Calculations with BLYP in SIESTA 5.4.2 give the effective electron mass and minimum direct gap shown here. The set holds 8 crystals that contain indium. The geometry was not relaxed here. That step used PBE beforehand. The mean atomic mass is not a calculated result. It follows from the formula.

| crystal | structure | mean atomic mass (u) | electron mass (mₑ) | minimum direct gap (eV) |
|---|---|---|---|---|
| YGaIn3N5 | R3m | 57.31 | 0.08 | 0.32 |
| Y3GaIn2N6 | P4mm | 54.18 | 0.10 | 0.42 |
| Y3AlIn2N6 | P4mm | 50.62 | 0.13 | 0.46 |
| In2O3 | Pbcn | 55.53 | 0.12 | 0.76 |
| ScIn2BN4 | Pm | 42.68 | 0.20 | 1.10 |
| YScInN3 | P3m1 | 48.45 | 0.49 | 2.12 |
| In3B5N8 | C2 | 31.91 | 0.41 | 2.28 |
| ScAlIn2O6 | R3 | 39.76 | 0.33 | 2.47 |

Compare the two ends. ScAlIn2O6 shows the largest minimum direct gap, 2.47 eV. YGaIn3N5 shows the smallest minimum direct gap, 0.32 eV. Crystals with a larger minimum direct gap mostly have a larger effective electron mass as well. The trend is not strict. Take ScAlIn2O6 and YScInN3. ScAlIn2O6 has the larger minimum direct gap, 2.47 eV against 2.12 eV. But its effective electron mass is smaller, 0.33 mₑ against 0.49 mₑ.